For 17 crystals of space group P3m1 that contain carbon, VASP calculations at the PBEsol level give the densities shown below. Mean atomic masses are fixed by the formulas and need no calculation.

| crystal | density (g/cm³) | mean atomic mass (u) |
|---|---|---|
| Ta5MoC3N3 | 14.1 | 89.9 |
| Hf3Ta3C4 | 13.4 | 112.6 |
| HfTa4NbC6 | 13.2 | 88.9 |
| Ta5Ge3PbC3 | 10.7 | 113.8 |
| TaNbCr2C2 | 9.5 | 67.0 |
| ZrHf3Al2C2 | 8.9 | 88.1 |
| Ge2SnPb5C4 | 8.7 | 112.3 |
| V4MoAs4C | 7.5 | 61.1 |
| Hf2Si6GeC7 | 5.6 | 42.6 |
| HfTiSi2C4 | 5.6 | 41.3 |
| Zr3Ti3C4 | 5.6 | 46.5 |
| Si3Ge5Sn3C | 5.0 | 68.0 |
| Si4Sn3C5 | 5.0 | 44.0 |
| Si5Sn6C | 4.8 | 72.1 |
| NbSi3C4 | 4.2 | 28.2 |
| NbAl2Si5C4 | 4.1 | 27.9 |
| Ti2Si3C5 | 3.5 | 24.0 |

Density ranges from 3.5 g/cm³ for Ti2Si3C5 to 14.1 g/cm³ for Ta5MoC3N3. As mean atomic mass rises, density mostly rises too. Against this tendency, the mean atomic mass of Si5Sn6C exceeds that of Hf2Si6GeC7 (72.1 u against 42.6 u), while its density is lower: 4.8 g/cm³ against 5.6 g/cm³. The volume per atom explains it. Each atom of Si5Sn6C occupies 24.925 Å³, against 12.567 Å³ in Hf2Si6GeC7, enough to make Si5Sn6C the less dense of the two although its atoms are heavier. Averaged over the 5 crystals that contain tantalum, the density is 12.2 g/cm³. Over the remaining crystals it is 5.7 g/cm³.